The density, minimum optical phonon frequency and maximum zone-centre phonon frequency without LO shift of 7 crystals that contain palladium are given below. Each value is a calculated result. The calculations used CHGNet 0.3.0 in the chgnet package.

| crystal | structure | density (g/cm³) | min. optical phonon at Γ (cm⁻¹) | max. phonon at Γ, no LO shift (cm⁻¹) |
|---|---|---|---|---|
| CoPdO2 | R-3m | 7.61 | 87.5 | 469.7 |
| BaPd2P2 | P4/mmm | 6.31 | −78.1 | 297.2 |
| Mg2Pd | antifluorite | 4.03 | 127.9 | 197.1 |
| Cu3Pd | Cu3Au type | 9.64 | 105.1 | 191.0 |
| FePd3 | Cu3Au type | 10.66 | 92.9 | 167.4 |
| PdPt | P4/mmm | 16.09 | 82.7 | 142.7 |
| PdBi | NiAs type | 11.28 | 26.2 | 121.5 |

PdPt has the highest density in the table, at 16.09 g/cm³. Mg2Pd has the lowest, at 4.03 g/cm³. Crystals with a higher density mostly have a lower maximum zone-centre phonon frequency without LO shift. This is a tendency, not a strict rule. Compare CoPdO2 with Mg2Pd. The density is higher for CoPdO2, at 7.61 g/cm³ against 4.03 g/cm³. The maximum zone-centre phonon frequency without LO shift of CoPdO2, 469.7 cm⁻¹, is nevertheless higher than that of Mg2Pd, 197.1 cm⁻¹.

Read each negative frequency in the table as an imaginary one. Imaginary frequencies indicate that this arrangement of atoms is not stable.